### Density, band gap and Fermi velocity computed for crystals of space group R3m

Calculations with r2SCAN+D3(BJ) in VASP give the density, band gap and Fermi velocity of the 8 crystals of space group R3m shown in the table. The mean atomic mass follows from the formula alone and is not computed.

| crystal | density (g/cm³) | mean atomic mass (u) | band gap (eV) | mean Fermi velocity (×10⁵ m/s) |
|---|---|---|---|---|
| TiTe2 | 6.09 | 101.0 | 0.00 | 2.1 |
| NbS2 | 4.49 | 52.3 | 0.00 | 2.2 |
| NbSeS | 5.44 | 68.0 | 0.00 | 2.2 |
| NbSe2 | 6.32 | 83.6 | 0.00 | 2.4 |
| InAuIN | 8.79 | 113.2 | 0.00 | 2.6 |
| HgSbAs | 7.56 | 132.4 | 0.00 | 6.0 |
| GaAuIN | 8.01 | 101.9 | 0.00 | 6.8 |
| BSbAsP | 5.38 | 59.6 | 0.00 | 13.6 |

The highest density in the table belongs to InAuIN, with 8.79 g/cm³. The lowest belongs to NbS2, with 4.49 g/cm³. In general, the higher the mean atomic mass, the higher the density, although the trend is not strict. The trend does not hold for every pair. TiTe2 has the higher mean atomic mass (101.0 u against 83.6 u), yet its density is lower than that of NbSe2 (6.09 g/cm³ against 6.32 g/cm³). Density equals the mean atomic mass divided by the volume per atom. For TiTe2 the volume per atom is 27.5 Å³, for NbSe2 it is 22.0 Å³. The larger volume of TiTe2 more than offsets its heavier atoms, which makes TiTe2 the less dense crystal. Compare TiTe2 and GaAuIN. Their mean atomic masses are close (101.0 u and 101.9 u), while their densities are not (6.09 g/cm³ and 8.01 g/cm³). The mean density is 5.42 g/cm³ over the 3 crystals that contain niobium and 7.17 g/cm³ over the rest.